Using VASP 6.6.1 at the AK13 level, we calculated the effective hole mass and band gap of 6 crystals that contain aluminium. The values are listed below. The geometries come from an earlier relaxation with HSE06. The mean atomic mass needs no calculation, since it follows from the formula alone.

| crystal | structure | hole mass (mₑ) | band gap (eV) | mean atomic mass (u) |
|---|---|---|---|---|
| InAlSb2 | P3m1 | 0.200 | 1.1 | 96.33 |
| AlInAs2 | P3m1 | 0.293 | 1.6 | 72.91 |
| InAlN2 | P3m1 | 0.658 | 1.8 | 42.45 |
| AlInP2 | P3m1 | 0.450 | 2.6 | 50.94 |
| GaAlN2 | P3m1 | 0.771 | 3.9 | 31.18 |
| AlN | wurtzite | 0.807 | 5.5 | 20.49 |

The band gap and the effective hole mass broadly move together. A crystal with a larger band gap will usually have a larger effective hole mass, though not always. The trend does not hold everywhere. Compare AlInP2 and InAlN2, with a band gap of 2.6 eV and 1.8 eV respectively. Although AlInP2 has the larger band gap, its effective hole mass of 0.450 mₑ is smaller than the 0.658 mₑ found for InAlN2.